Here are 9 crystals that contain arsenic with their maximum atomic spin moments. The values were calculated with PW91, using FLEUR. Before these calculations, the structures were relaxed with PBE, which is a different method from the one used for the values here. Unlike the other columns, the mean atomic mass is simply worked out from the formula and is not a computed result.

| crystal | structure | mean atomic mass (u) | max. spin moment of an atom (μB) |
|---|---|---|---|
| AlFeAsN | P3m1 | 42.9 | 3.013 |
| Cr2AsP | P-6m2 | 52.5 | 2.172 |
| SrCo2AsP | P4/mmm | 62.3 | 0.377 |
| SrCo2As2 | I4/mmm | 71.1 | 0.502 |
| EuFe2As2 | I4/mmm | 82.7 | 6.659 |
| EuNi2As2 | I4/mmm | 83.8 | 6.626 |
| EuCo2As2 | I4/mmm | 83.9 | 6.648 |
| EuRh2As2 | I4/mmm | 101.5 | 6.703 |
| CeIn2As2 | P-3m1 | 103.9 | 0.000 |

EuRh2As2 has the largest maximum atomic spin moment in the table, at 6.703 μB. The smallest maximum atomic spin moment belongs to CeIn2As2, at 0.000 μB. If you sort the crystals by maximum atomic spin moment, the mean atomic mass jumps around without any clear trend. Among the 4 crystals that contain europium, the maximum atomic spin moment averages 6.659 μB, while the other crystals average 1.213 μB.